Calculated volume per atom and formation energy of crystals of four elements

The following values of volume per atom and formation energy for 10 crystals of four elements are calculated, not measured. The calculations used LDA as implemented in VASP 6.6.1. The mean atomic mass is not a calculated result but follows directly from the formula.

```
crystal	structure	volume per atom (Å³)	mean atomic mass (u)	formation energy (eV/atom)
Ta3V2CrC6	P-6	10.45	64.1	0.02
CrAlMoC	P6_3mc	11.76	46.7	-0.21
TiPdRu2Si2	P-6m2	13.39	68.8	-0.29
ZnCd3Te2Se2	P3m1	28.67	102.0	-0.44
BaZrAg2Sb4	P4mm	24.74	116.4	-0.48
HfTa3Al2C2	P3m1	14.35	99.9	-0.63
Na2Bi2SeS3	Imm2	22.94	79.9	-0.79
Ba6SiGeO2	P4/mmm	28.76	95.7	-1.45
Mg2ZrHfO6	P4/mmm	13.08	41.4	-2.91
HfTi2VO8	Cmmm	10.42	37.8	-3.36
```

- Ba6SiGeO2 has the largest volume per atom in the table, at 28.76 Å³, while HfTi2VO8 has the smallest, at 10.42 Å³.
- As a rule, though not always, a larger volume per atom comes with a higher mean atomic mass.
- Ba6SiGeO2 does not follow this pattern: its volume per atom is larger than that of BaZrAg2Sb4 (28.76 Å³ against 24.74 Å³), yet its mean atomic mass is lower (95.7 u against 116.4 u).
- Comparing Mg2ZrHfO6 with Ta3V2CrC6 gives a further exception. Although the volume per atom is larger for Mg2ZrHfO6 (13.08 Å³) than for Ta3V2CrC6 (10.45 Å³), the mean atomic mass of Mg2ZrHfO6 (41.4 u) is lower than that of Ta3V2CrC6 (64.1 u).
- Among the 3 crystals that contain carbon, the volume per atom averages 12.19 Å³. Among the remaining crystals it averages 20.29 Å³.

Calculations of this kind do not show whether all of these crystals can be made, and some exist only on paper.